# Films with (11-20) faces compared by maximum atomic spin moment and density of states near the Fermi level

We calculated the maximum atomic spin moment and density of states near the Fermi level for 19 films with (11-20) faces with r2SCAN in VASP, and the results are listed below. Keep in mind that the structures were first relaxed with PBEsol, and only then were the values calculated with another method.

| crystal | crystal structure | film | max. spin moment of an atom (μB) | DOS within 0.2 eV of the Fermi level (states/eV per atom) |
|---|---|---|---|---|
| TaVN2(11-20) | P-6m2 | 8.5 Å | 1.387 | 0.15 |
| Cs2TiPCl(11-20) | P-6m2 | 8.5 Å | 1.391 | 0.20 |
| Ba2CoPdAs2(11-20) | – | 9 Å, Co at the surface | 1.909 | 0.43 |
| MnAlPt(11-20) | P6_3/mmc | 8.6 Å | 3.991 | 0.46 |
| CrB2(11-20) | P6/mmm | 7.4 Å | 1.680 | 0.46 |
| SrMn2As2(11-20) | P-3m1 | 5.9 Å | 3.407 | 0.50 |
| Al3Co(11-20) | R-3m | 7.0 Å | 1.527 | 0.51 |
| CaMn2P2(11-20) | P-3m1 | 3.7 Å | 3.208 | 0.54 |
| VC(11-20) | WC type | 8.4 Å | 0.805 | 0.63 |
| CoRh(11-20) | R-3m | 5.2 Å | 2.160 | 0.72 |
| FeNiPt(11-20) | P3m1 | 6.6 Å | 3.247 | 0.74 |
| FeNi(11-20) | WC type | 7.4 Å | 3.125 | 0.76 |
| CoCuPt(11-20) | P3m1 | 4.0 Å | 2.126 | 0.77 |
| NiCu(11-20) | R-3m | 4.9 Å | 0.741 | 0.81 |
| NiPt(11-20) | WC type | 9.4 Å | 1.052 | 0.88 |
| MnCo(11-20) | WC type | 4.9 Å | 3.769 | 0.90 |
| CoNi(11-20) | WC type | 4.9 Å | 2.093 | 0.99 |
| Ni(11-20) | hcp | 7.3 Å | 0.883 | 1.11 |
| CoRu(11-20) | R-3m | 7.7 Å | 1.909 | 1.16 |

The largest maximum atomic spin moment belongs to MnAlPt(11-20) (3.991 μB), and the smallest to NiCu(11-20) (0.741 μB). The maximum atomic spin moment does not follow the density of states near the Fermi level in any clear way for these crystals.